We calculate the band gaps of 8 crystals that contain sulfur with r2SCAN+D4, using VASP, and collect the results in the table below. A relaxation with r2SCAN precedes these calculations and fixes the structures. We take the mean atomic mass directly from the formula, not from the calculations.

| crystal | structure | mean atomic mass (u) | band gap (eV) |
|---|---|---|---|
| HgS | wurtzite | 116.3 | 0.0 |
| Cu3AsS4 | P-43m | 49.2 | 0.0 |
| AlAgS2 | Amm2 | 49.7 | 0.3 |
| Na2Mg3P2S | P4/mmm | 26.6 | 0.0 |
| MgZn7Se2S6 | P3m1 | 52.0 | 2.2 |
| NaHS | P2_1/m | 18.7 | 4.0 |
| Ag3PS4 | I-42m | 60.4 | 1.4 |
| Zn2SeS | P6_3mc | 60.4 | 2.1 |

Comparing the mean atomic mass with the band gap, we see no consistent pattern.